Band gap and density across crystals of space group Cm

The table covers 11 crystals of space group Cm. Each row gives the band gap and density as calculated with PBE in VASP.

```
crystal       band gap (eV)  density (g/cm³)
Ni3Au2Sn2             0.000             11.3
Ti2Ta4WC7             0.000             11.9
Ge3Sn5Pb2             0.000              6.0
MnGeSb2TeSe4          0.000              5.5
Ga2Sb2AsN3            0.000              5.2
ZnCuO2                0.000              5.5
In8SbAsP6             0.000              4.8
Sb4As2PNF2            0.148              5.1
ZnCdHgS3              0.635              5.4
Li4SiGeTe6            0.768              4.0
Mg6Se5S               2.604              3.0
```

- The density and the band gap tend to move in opposite directions in this table.
- An exception to this is ZnCdHgS3 compared with In8SbAsP6. Its density is higher (5.4 g/cm³ against 4.8 g/cm³), and still its band gap (0.635 eV) is larger than that of In8SbAsP6 (0.000 eV).
- Ti2Ta4WC7 has the highest density in the table at 11.9 g/cm³, and Mg6Se5S the lowest density at 3.0 g/cm³.